The table below lists the minimum direct gap and electron affinity of 17 films with (10-10) faces, calculated with LDA in CP2K. The calculations were performed on structures that had been relaxed with PBE beforehand.

```
crystal,crystal structure,film,minimum direct gap (eV),electron affinity (eV)
ZnO(10-10),wurtzite,11.4 Å,0.884,5.354
Zn3Si2GeN6(10-10),P31m,14.0 Å,0.513,4.862
ScInO3(10-10),P6_3/mmc,9.0 Å,1.588,4.739
BP(10-10),wurtzite,11.1 Å,1.546,4.700
PbS(10-10),P6_3mc,14.2 Å,0.459,4.626
TiSiC2(10-10),P6_3mc,5.6 Å,0.972,4.465
GaN(10-10),wurtzite,5.6 Å,1.965,4.300
Ga6Sb3AsP2(10-10),P31m,12.5 Å,0.510,4.298
Al3In3Sb2AsP3(10-10),P31m,12.6 Å,0.854,4.202
Mg6Te2SeS3(10-10),P31m,19.2 Å,2.037,4.075
MgTe(10-10),wurtzite,8.0 Å,2.321,3.860
Sc2InN3(10-10),P-3m1,8.4 Å,0.361,3.816
Si(10-10),P6_3/mmc,"16.7 Å, H-capped",0.624,3.804
Mg2Zn3SnSe3S3(10-10),P31m,6.0 Å,1.461,3.752
Sc2AlN3(10-10),P-3m1,5.4 Å,1.763,3.563
Na3Sb(10-10),P6_3/mmc,4.6 Å,0.414,2.604
SiC(10-10),P6_3mc,"8.0 Å, H-capped",2.792,2.189
```

Of all entries, ZnO(10-10) has the largest electron affinity and SiC(10-10) the smallest electron affinity, at 5.354 eV and 2.189 eV respectively. No clear relation between electron affinity and minimum direct gap is apparent in this table. Crystals that contain zinc, 3 in number, show a mean electron affinity of 4.656 eV, while the others show 3.946 eV. With electron affinity values of 3.860 eV and 3.816 eV, MgTe(10-10) and Sc2InN3(10-10) are almost indistinguishable in this respect, whereas their minimum direct gap values, 2.321 eV and 0.361 eV, are clearly distinct.